### Crystals of four elements compared by bulk modulus and elastic constant C13

Here 15 crystals of four elements appear with their bulk modulus and elastic constant C13, each computed with PBE using VASP.

<table>
<tr><th>crystal</th><th>structure</th><th>bulk modulus (GPa)</th><th>C13 (GPa)</th></tr>
<tr><td>TaWMoN3</td><td>R3</td><td>352</td><td>217.24</td></tr>
<tr><td>ZrPtRuSi2</td><td>I-4m2</td><td>193</td><td>123.79</td></tr>
<tr><td>Nb2MnCoSb2</td><td>R3m</td><td>160</td><td>115.24</td></tr>
<tr><td>LuAlGa2O6</td><td>R3</td><td>174</td><td>93.86</td></tr>
<tr><td>NaLiBi2O6</td><td>R3</td><td>86</td><td>55.75</td></tr>
<tr><td>Cd5Te2SeS2</td><td>I-4m2</td><td>44</td><td>37.54</td></tr>
<tr><td>ZnCdSeS</td><td>P3m1</td><td>52</td><td>35.16</td></tr>
<tr><td>ZnHgSiSe4</td><td>I-4</td><td>31</td><td>26.70</td></tr>
<tr><td>AlGa2SbAs2</td><td>P3m1</td><td>56</td><td>26.20</td></tr>
<tr><td>Mg2CdSbCl3</td><td>P4/mmm</td><td>43</td><td>25.70</td></tr>
<tr><td>Al2GaIn2Sb5</td><td>R3m</td><td>42</td><td>22.02</td></tr>
<tr><td>YPbPTe</td><td>P4/mmm</td><td>59</td><td>13.81</td></tr>
<tr><td>Cs2Mg2BiSb</td><td>P4mm</td><td>15</td><td>8.34</td></tr>
<tr><td>CsSnBr2Cl</td><td>P4/mmm</td><td>20</td><td>8.32</td></tr>
<tr><td>Cs2Rb2PCl</td><td>R-3m</td><td>8</td><td>5.12</td></tr>
</table>

The table shows a tendency for the bulk modulus to increase with the elastic constant C13. ZnHgSiSe4 and YPbPTe go against this tendency: ZnHgSiSe4 has the higher elastic constant C13 (26.70 GPa against 13.81 GPa), yet its bulk modulus is lower (31 GPa against 59 GPa). Cs2Rb2PCl shows the lowest bulk modulus, 8 GPa, and TaWMoN3 the highest, 352 GPa.